PBE+D3(BJ) calculations in VASP 6.6.1 supply the static permittivity, maximum zone-centre phonon frequency without LO shift, electronic permittivity and effective hole mass for the 6 crystals of space group P4mm of this table.

| crystal | static relative permittivity | max. phonon at Γ, no LO shift (cm⁻¹) | electronic relative permittivity | hole mass (mₑ) |
|---|---|---|---|---|
| LuScCl2O2 | 38.7 | 590 | 4.37 | 0.97 |
| LiBiO2 | 20.7 | 476 | 6.62 | 0.72 |
| CaSnO2 | 13.9 | 451 | 5.73 | 0.99 |
| TlSbO2 | 19.0 | 449 | 7.41 | 0.79 |
| ZnPb3O4 | 16.0 | 477 | 6.33 | 1.93 |
| SrSnO2 | 25.1 | 362 | 7.87 | 0.64 |

In most cases, a crystal with a larger effective hole mass has a lower electronic permittivity. ZnPb3O4 runs against this: its effective hole mass is larger than that of LuScCl2O2 (1.93 mₑ against 0.97 mₑ), yet its electronic permittivity is higher (6.33 against 4.37).